### Calculated formation energy, elastic constant C44 and Poisson's ratio of crystals that contain zinc

The table lists the formation energy, elastic constant C44 and Poisson's ratio of 8 crystals that contain zinc, all calculated with SevenNet-l3i5 in SevenNet.

| crystal | formation energy (eV/atom) | C44 (GPa) | Poisson's ratio |
|---|---|---|---|
| ZrZnO3 (R3c) | -2.494 | 53.8 | 0.32 |
| MgZnSi2O6 (R3) | -2.411 | 58.5 | 0.29 |
| ZnGa2O4 (spinel) | -1.777 | 98.5 | 0.32 |
| ZnIn2O4 (spinel) | -1.520 | 67.0 | 0.32 |
| Zn5CuO6 (P-4m2) | -1.239 | 50.0 | 0.39 |
| ZnCuO2 (P-4m2) | -0.858 | 32.0 | 0.43 |
| Zn2SeS (P3m1) | -0.748 | 20.6 | 0.33 |
| ZnAlW2 (P4/mmm) | 0.156 | 119.6 | 0.40 |

The formation energy tended to follow the Poisson's ratio. Crystals whose Poisson's ratio was higher generally showed a higher formation energy. One counterexample was ZrZnO3, whose Poisson's ratio of 0.32 was higher than that of MgZnSi2O6, at 0.29. Its formation energy, -2.494 eV/atom, was nevertheless lower than the -2.411 eV/atom found for MgZnSi2O6. The formation energy ranged from -2.494 eV/atom for ZrZnO3 to 0.156 eV/atom for ZnAlW2.